Computed change in volume per atom and distance to the site's neighbours: point defects in crystals that contain antimony

The change in volume per atom and distance to the site's neighbours of 9 point defects in crystals that contain antimony in this table come from PET-OMat-S+D3(BJ) calculations in UPET.

| crystal | crystal structure | defect | change in volume (%) | mean distance to neighbours (Å) |
|---|---|---|---|---|
| SbAsF6 | Pm | Ge-doped, cell of 32 atoms | -0.537 | 1.84 |
| InB3Sb2P2 | R3m | Sn-doped, cell of 32 atoms | 0.036 | 2.44 |
| BaCa2SbN | P4/mmm | 25% O | -0.669 | 2.58 |
| Ga3Sb2P | P3m1 | Se-doped, cell of 36 atoms | 1.484 | 2.65 |
| In2SbAs | P-4m2 | 6.25% Sn | 0.438 | 2.68 |
| TaNbSb2 | Imm2 | 25% Se | -3.902 | 2.70 |
| BiSbTe3 | R-3m | 16.7% P | -8.239 | 2.73 |
| KSbO3 | R-3 | Ag-doped, cell of 40 atoms | 0.307 | 2.79 |
| Sb2Te3 | R-3m | Lu-doped, cell of 35 atoms | 0.517 | 3.02 |

In this table the change in volume per atom and the distance to the site's neighbours show no clear relation.